Table of formation energy and band gap for crystals of space group Cm

For 10 crystals of space group Cm, the table lists formation energy and band gap as calculated at the PBE level in GPAW. I did not calculate the mean atomic mass. It follows from the chemical formula.

| crystal | formation energy (eV/atom) | band gap (eV) | mean atomic mass (u) |
|---|---|---|---|
| Si4C | 0.14 | 0.0 | 25 |
| W4Si5Ge3 | −0.16 | 0.0 | 91 |
| In5As4P | −0.25 | 0.0 | 90 |
| Ni8Si7Ge | −0.47 | 0.0 | 46 |
| Pb4TeS3 | −0.48 | 0.6 | 132 |
| Cd6Te3Se2S | −0.53 | 0.3 | 104 |
| TaWMoP3 | −0.67 | 0.0 | 92 |
| YSc3In2N6 | −1.09 | 1.0 | 45 |
| In2Cd3SiO8 | −1.48 | 0.4 | 52 |
| ZrSiSn2O8 | −2.10 | 3.0 | 40 |

Crystals with a higher formation energy mostly have a smaller band gap. Pb4TeS3 goes against this. Its formation energy is higher than that of TaWMoP3 (−0.48 eV/atom against −0.67 eV/atom), yet its band gap is larger (0.6 eV against 0.0 eV).